### Films that contain bismuth: ionisation energy and minimum direct gap

This table holds ionisation energy and minimum direct gap of 7 films that contain bismuth. Each value is a PBE result from GPAW 26.7.0.

| crystal | crystal structure | film | ionisation energy (eV) | minimum direct gap (eV) |
|---|---|---|---|---|
| SrCa2BiP(110) | P4/mmm | 6.1 Å | 3.82 | 0.91 |
| CaMg2BiAs(11-20) | – | 10 Å, As at the surface | 3.89 | 0.68 |
| BaHfBiSb(11-20) | R3m | 4.4 Å | 3.95 | 0.81 |
| SrMg2Bi2(11-20) | P-3m1 | 9.7 Å | 4.08 | 0.74 |
| Ga2BiSb(11-20) | R3m | 9.0 Å | 4.31 | 0.47 |
| CuBiTeSe(010) | Pmc2_1 | 8.7 Å | 4.65 | 0.42 |
| Li2ScBiS4(010) | C2/m | 3.8 Å | 5.81 | 2.89 |

In this table, minimum direct gap and ionisation energy show no clear relation. 2.89 eV for Li2ScBiS4(010) is the largest minimum direct gap listed. The smallest is 0.42 eV, for CuBiTeSe(010).